Here 11 crystals of four elements appear with their minimum optical phonon frequency, formation energy, maximum zone-centre phonon frequency without LO shift and band gap, each computed with LDA using Quantum ESPRESSO 7.5.

```
crystal     structure  min. optical phonon at Γ (cm⁻¹)  formation energy (eV/atom)  max. phonon at Γ, no LO shift (cm⁻¹)  band gap (eV)
LaScAl2O6         R32                             -211                     -3.6078                                783.35          3.794
Hf2SiSnO8       I-4m2                               61                     -3.1334                                960.32          3.601
ScZnAlO4          R3m                              109                     -3.0941                                713.85          3.336
Be3CdSe3S         R3m                               87                     -0.7368                                543.89          2.477
Al3GaIn2N6       P3m1                               80                     -0.7615                                739.59          1.823
NaAlSeS           R3m                              134                     -1.1660                                409.93          1.613
ZrTiGe2O6        I4mm                             -193                     -2.5234                                856.59          1.464
YScAl2N4         P2/m                              124                     -1.7260                                692.53          0.505
AlB3As2P2         R3m                               91                     -0.1353                                757.27          0.153
TiAlIrRu        F-43m                              219                     -0.9813                                333.95          0.000
AlGaPN           P3m1                               64                     -0.7019                                714.23          0.000
```

LaScAl2O6 shows the lowest minimum optical phonon frequency, -211 cm⁻¹, and TiAlIrRu the highest, 219 cm⁻¹. In most pairs of crystals, the one with the higher minimum optical phonon frequency has the lower maximum zone-centre phonon frequency without LO shift. Hf2SiSnO8 and LaScAl2O6 go against this tendency: Hf2SiSnO8 has the higher minimum optical phonon frequency (61 cm⁻¹ against -211 cm⁻¹), yet its maximum zone-centre phonon frequency without LO shift is higher (960.32 cm⁻¹ against 783.35 cm⁻¹). A further counterexample comes from ScZnAlO4 and Be3CdSe3S. The minimum optical phonon frequency of ScZnAlO4 (109 cm⁻¹) exceeds that of Be3CdSe3S (87 cm⁻¹), yet ScZnAlO4 has a maximum zone-centre phonon frequency without LO shift of 713.85 cm⁻¹, which is higher than the 543.89 cm⁻¹ of Be3CdSe3S. Check the table for negative frequencies first. Each one represents an imaginary mode, and a single imaginary mode is enough to show that the structure is unstable in this form.